Here are 7 crystals of two elements, each with its transverse speed of sound, elastic constant C12 and mean nearest-neighbour distance as calculated with PBE in VASP.

| crystal | transverse speed of sound (km/s) | C12 (GPa) | mean nearest-neighbour distance (Å) |
|---|---|---|---|
| K3Bi (P6_3/mmc) | 1.40 | 9 | 3.63 |
| TaAl12 (Im-3) | 2.49 | 57 | 2.78 |
| Ba2S3 (I4_1md) | 1.75 | 4 | 2.73 |
| CaF2 (fluorite) | 3.52 | 41 | 2.39 |
| LuN (rock salt) | 3.53 | 84 | 2.38 |
| TaC (zinc blende) | 2.67 | 175 | 2.09 |
| TiO (Pm-3m) | 3.25 | 169 | 2.04 |

On the whole, the mean nearest-neighbour distance drops as the transverse speed of sound rises, though not in every case. Compare CaF2 and TaC. The transverse speed of sound is 3.52 km/s for CaF2 and 2.67 km/s for TaC, so CaF2 has the higher transverse speed of sound. Still, its mean nearest-neighbour distance of 2.39 Å is larger than the 2.09 Å of TaC. LuN has the highest transverse speed of sound in the table, at 3.53 km/s. K3Bi has the lowest transverse speed of sound, at 1.40 km/s.